### Computed density of states near the Fermi level and change in volume per atom of selected point defects in crystals that contain titanium

For 9 point defects in crystals that contain titanium, density of states near the Fermi level and change in volume per atom were computed at the HSE06 level using the unnamed plane-wave code and are summarized in the table.

```
crystal    crystal structure                      defect  DOS within 0.4 eV of the Fermi level (states/eV per atom)  change in volume (%)
TiAu                  P4/nmm  Cu-doped, cell of 32 atoms                                                      0.386                −0.807
Ti2Cu                 I4/mmm  Nb-doped, cell of 27 atoms                                                      0.464                 0.417
TiAl2               I4_1/amd  Hg-doped, cell of 24 atoms                                                      0.325                 1.348
Ti4Co7Ge6              Im-3m                    8.33% Sb                                                      0.535                 1.664
TiPt3               P6_3/mmc                    8.33% Au                                                      0.311                 0.976
Ti2In5                P4/mbm  Nb-doped, cell of 28 atoms                                                      0.451                −0.022
Ti3AlC                 Pm-3m  Zn-doped, cell of 40 atoms                                                      0.437                −0.090
Ti2O               CdI2 type   S-doped, cell of 27 atoms                                                      0.266                 3.745
Ti2Pd                 I4/mmm                    5.56% Pt                                                      0.500                −0.035
```

The data give no consistent trend linking density of states near the Fermi level to change in volume per atom. Among the listed crystals, change in volume per atom is largest for S-doped Ti2O (3.745 %) and smallest for Cu-doped TiAu (−0.807 %).